Here are 16 crystals of space group P3m1 with their elastic constant C12 and formation energy, calculated with PET-MAD-S 1.6+D3(BJ) using UPET.

```
crystal,C12 (GPa),formation energy (eV/atom)
Zr4SeS7,25.53,-1.8540
Hf3TiSe4S4,26.25,-1.6417
AlGa2N3,117.69,-1.0434
ScGaInN3,160.82,-0.8318
Al8Te2Se3S3,25.95,-0.7617
Al3As2P,45.27,-0.6316
In8Te2Se3S3,22.46,-0.6264
Cd2TeSe,36.60,-0.6209
In8Te2Se5S,21.65,-0.6123
AlGa2P3,49.21,-0.5857
ZnPbSe2,27.29,-0.5843
AlGa2As3,41.10,-0.4944
AlCuTe2,42.78,-0.3197
Sb2Te2S,22.60,-0.1916
GaInSb2,31.50,-0.1755
Si3PbC4,102.23,0.3114
```

I can't see any clear relation between the formation energy and the elastic constant C12 in this table. Averaged over the 7 crystals that contain selenium, the formation energy comes to -0.9573 eV/atom. For the rest it is -0.4403 eV/atom. In terms of formation energy, the range runs from -1.8540 eV/atom for Zr4SeS7 up to 0.3114 eV/atom for Si3PbC4.